This table covers 9 crystals of space group P4_2/mnm. It shows densities. These were computed with PET-OMAD-S+D3(BJ), using UPET 0.3.1. Mean atomic mass comes from the formula alone. No calculation is needed.

| crystal | mean atomic mass (u) | density (g/cm³) |
|---|---|---|
| Ga3Fe | 66.25 | 7.38 |
| BeS | 20.54 | 2.36 |
| CaTa2O6 | 55.33 | 7.47 |
| GeO2 | 34.88 | 6.23 |
| MgS | 28.18 | 2.06 |
| BeO | 12.51 | 2.96 |
| SnO2 | 50.24 | 6.94 |
| TiO2 | 26.62 | 4.35 |
| NbCl3O | 43.05 | 3.33 |

Crystals with a higher mean atomic mass mostly have a higher density as well. MgS and BeO are one exception. The mean atomic mass of MgS is higher (28.18 u against 12.51 u). But its density is lower (2.06 g/cm³ against 2.96 g/cm³).

Density is mean atomic mass divided by volume per atom. MgS has the heavier atoms, but also the larger volume per atom: 22.685 Å³ against 7.027 Å³ for BeO. The volume wins, and MgS is less dense. The density ranges from 2.06 g/cm³ for MgS to 7.47 g/cm³ for CaTa2O6.